Below are band gap, mean nearest-neighbour distance and minimum optical phonon frequency for 9 crystals that contain gallium. Every value is a calculated result. The calculations used r2SCAN and were run in the unnamed plane-wave code.

```
crystal,band gap (eV),mean nearest-neighbour distance (Å),min. optical phonon at Γ (cm⁻¹)
GaBPN (P3m1),0.73,1.778,165.4
GaInN2 (P3m1),0.67,1.994,109.5
Na2GaCoO4 (C2/m),2.03,2.046,187.8
Ga3In2P5 (I-4m2),1.50,2.412,60.4
Al4GaCo5 (P4/mmm),0.00,2.447,104.7
Ga2Ag2TeSe3 (Fmm2),0.15,2.515,30.1
GaCu3 (Cu3Au type),0.00,2.580,156.6
Sc2GaCo (P4/mmm),0.00,2.786,128.7
GaIn3 (Cmmm),0.00,3.061,14.8
```

Crystals with a larger band gap mostly have a smaller mean nearest-neighbour distance. Compare Na2GaCoO4 with GaBPN. The band gap is 2.03 eV for Na2GaCoO4 and 0.73 eV for GaBPN, so it is larger for Na2GaCoO4. The mean nearest-neighbour distance is 2.046 Å for Na2GaCoO4 and 1.778 Å for GaBPN, which is larger for Na2GaCoO4.